Effective electron mass, volume per atom and band gap in crystals that contain cadmium

The table lists the effective electron mass, volume per atom and band gap of 7 crystals that contain cadmium. All values were calculated with PBEsol in VASP 6.6.1.

| crystal | structure | electron mass (mₑ) | volume per atom (Å³) | band gap (eV) |
|---|---|---|---|---|
| ZrCdAu6S6 | R3 | 0.340 | 23.32 | 0.6 |
| Mg3Cd2O5 | I-4m2 | 0.242 | 13.53 | 0.9 |
| Cd4Si3GeAs4P4 | P1 | 0.091 | 22.61 | 0.9 |
| CdGePbSe4 | I-4 | 0.692 | 30.30 | 1.3 |
| Mg3Zn2CdSe3S3 | P31m | 0.148 | 23.40 | 1.7 |
| Mg4CdSe3S2 | I-4m2 | 0.193 | 25.03 | 2.0 |
| CdPb2Cl6 | P-31m | 0.377 | 28.33 | 2.2 |

The band gap is largest for CdPb2Cl6, 2.2 eV, and smallest for ZrCdAu6S6, 0.6 eV. As a rule, the volume per atom is larger where the band gap is larger. The rule is not strict. Compare Mg4CdSe3S2 and CdGePbSe4. The band gap of Mg4CdSe3S2 is larger: 2.0 eV against 1.3 eV. But its volume per atom is smaller: 25.03 Å³ against 30.30 Å³. Crystals that contain selenium: 3 entries, mean band gap 1.7 eV. All others: mean band gap 1.2 eV.